## Mean nearest-neighbour distance, minimum optical phonon frequency and Poisson's ratio of crystals of space group Pm

This table holds calculated values of the mean nearest-neighbour distance, minimum optical phonon frequency and Poisson's ratio for 15 crystals of space group Pm. The calculations were done in UPET at the PET-OMAD-S level. Unlike the other columns, the mean atomic mass needs no calculation of the crystal. The formula fixes it.

\begin{tabular}{lrrrr}
\hline
crystal & mean atomic mass (u) & mean nearest-neighbour distance (Å) & min. optical phonon at Γ (cm⁻¹) & Poisson's ratio \\
\hline
Mo4SiGe7 & 76.69 & 2.5640 & 109.74 & 0.24 \\
ZrTi3Si3Ge & 48.96 & 2.5205 & 139.53 & 0.25 \\
GaAl3N4 & 25.84 & 1.8975 & 165.00 & 0.26 \\
ZrTiMo2Si4 & 55.42 & 2.5014 & 141.11 & 0.26 \\
Ga5InAs4P2 & 68.76 & 2.4159 & 48.77 & 0.27 \\
Al2GaInSb4 & 90.69 & 2.6747 & 37.57 & 0.27 \\
Al4As3P & 45.46 & 2.4154 & 63.79 & 0.28 \\
HfTa3Si4 & 104.21 & 2.5239 & 112.42 & 0.28 \\
Zn3HgTeSe2S & 89.29 & 2.4538 & 15.29 & 0.33 \\
MgZnCd2Te4 & 103.11 & 2.7184 & 29.10 & 0.34 \\
Sc4AlGa3N8 & 33.00 & 1.9694 & 112.91 & 0.35 \\
Nb5Pt3Si8 & 79.65 & 2.4806 & 56.62 & 0.35 \\
ZrPt3Si3Ge & 104.17 & 2.4790 & 35.60 & 0.36 \\
ZrNbPd2Si4 & 63.66 & 2.5031 & 75.57 & 0.37 \\
ScRh6Te2C2 & 85.60 & 2.1713 & 58.37 & 0.40 \\
\hline
\end{tabular}

There is a general tendency for the minimum optical phonon frequency to be lower in crystals whose mean atomic mass is higher. Compare HfTa3Si4 with Ga5InAs4P2. Although the mean atomic mass of HfTa3Si4 (104.21 u) is higher than that of Ga5InAs4P2 (68.76 u), the minimum optical phonon frequency of HfTa3Si4 (112.42 cm⁻¹) is higher than that of Ga5InAs4P2 (48.77 cm⁻¹).

We should keep in mind that these results do not show whether each crystal can be made. Some are known only from calculations.